# Calculated values of minimum direct gap and formation energy across crystals of space group Cm

For 17 crystals of space group Cm, we report the minimum direct gap and formation energy as obtained from calculations with PBEsol, run in VASP.

```
crystal        minimum direct gap (eV)  formation energy (eV/atom)
AlInO3                            2.10                       -2.25
Mg10TeSe8S                        1.80                       -1.19
Mg2Zn3O5                          1.49                       -1.97
Ga5AsP4                           1.48                       -0.38
Y3Sc2Ga3N8                        1.40                       -1.25
Zn2SnO3                           1.30                       -1.31
Ga5As2P3                          1.20                       -0.36
Zn2Pb3Se2S3                       1.12                       -0.51
Zr2SiGe3N8                        1.09                       -0.63
MgCd2HgS4                         1.03                       -0.70
CdPbSe2                           1.02                       -0.50
Zn3HgTe4                          0.57                       -0.32
SnSeS                             0.38                       -0.38
AlGa5P4N2                         0.27                       -0.35
Al2In4Sb2AsP3                     0.25                       -0.21
CdHgS2                            0.23                       -0.39
Pb2Bi2Te5                         0.21                       -0.22
```

Of all entries, Al2In4Sb2AsP3 has the highest formation energy, at -0.21 eV/atom, while AlInO3 has the lowest formation energy, at -2.25 eV/atom. The formation energies and minimum direct gaps in the table broadly move in opposite directions, so that a crystal with a higher formation energy usually has a smaller minimum direct gap.

Set against MgCd2HgS4, Ga5AsP4 breaks the pattern: with -0.38 eV/atom its formation energy is higher than the -0.70 eV/atom of MgCd2HgS4, but with 1.48 eV its minimum direct gap is larger than the 1.03 eV of MgCd2HgS4. Another case of this kind involves Ga5As2P3 and CdPbSe2. With -0.36 eV/atom, the formation energy of Ga5As2P3 is higher than the -0.50 eV/atom found for CdPbSe2, and yet the minimum direct gap of Ga5As2P3 (1.20 eV) is larger than that of CdPbSe2 (1.02 eV). For the 3 crystals that contain oxygen, the mean formation energy comes to -1.84 eV/atom, against -0.53 eV/atom for the other entries.